Band gap and lattice parameter a of crystals of space group I4/mmm that contain oxygen: calculated values

The table lists the band gap and lattice parameter a of 8 crystals of space group I4/mmm that contain oxygen, calculated with TM in VASP 6.6.1.

```
crystal   band gap (eV)   a (Å)
Ca2VO4              0.0  3.7302
Ti2N2O              0.8  3.7851
Sr2VO4              0.0  3.8117
VPb2O4              0.0  3.8163
Sr3Ga2O6            1.2  3.8722
Hf2N2O              2.0  3.9798
Zr2N2O              1.7  4.0101
Ba2SnO4             2.9  4.1694
```

The lattice parameter a and the band gap tend to rise together. Where the lattice parameter a is larger, the band gap is mostly larger. The tendency does not hold for VPb2O4 and Ti2N2O. Although VPb2O4 has the larger lattice parameter a, 3.8163 Å against 3.7851 Å, its band gap of 0.0 eV is smaller than the 0.8 eV of Ti2N2O.

For the 3 crystals that contain vanadium, the mean lattice parameter a is 3.7861 Å, compared with 3.9633 Å for the others. The extremes of lattice parameter a are 4.1694 Å for Ba2SnO4 and 3.7302 Å for Ca2VO4.